**Values of band gap and mean nearest-neighbour distance in sheets that contain arsenic**

The band gap and mean nearest-neighbour distance in this table rest on calculations with LDA in SIESTA and cover 13 sheets that contain arsenic.

| crystal | form | band gap (eV) | mean nearest-neighbour distance (Å) |
|---|---|---|---|
| Zr2As2BrCl | single layer | 1.057 | 2.637 |
| As4Se3S3 | single layer | 0.990 | 2.449 |
| BiAsTeSe2 | single layer | 0.929 | 2.805 |
| Bi2SbAsTe3S3 | single layer | 0.796 | 2.724 |
| GeAs | 2 layers | 0.696 | 2.458 |
| As4Se3SO2 | single layer | 0.625 | 2.234 |
| HfTiAs2Br2 | 2 layers | 0.579 | 2.559 |
| Bi2As2Te3S3 | single layer | 0.564 | 2.669 |
| Sb3AsTe3Se3 | single layer | 0.458 | 2.814 |
| Cd2AsI | single layer | 0.387 | 2.645 |
| As2Se3 | 3 layers | 0.307 | 2.673 |
| Cd2AsCl | single layer | 0.000 | 2.578 |
| Cd2AsBr | single layer | 0.000 | 2.606 |

The mean nearest-neighbour distance ranges from 2.234 Å for As4Se3SO2 to 2.814 Å for Sb3AsTe3Se3. In these crystals, the mean nearest-neighbour distance does not follow the band gap in any clear way.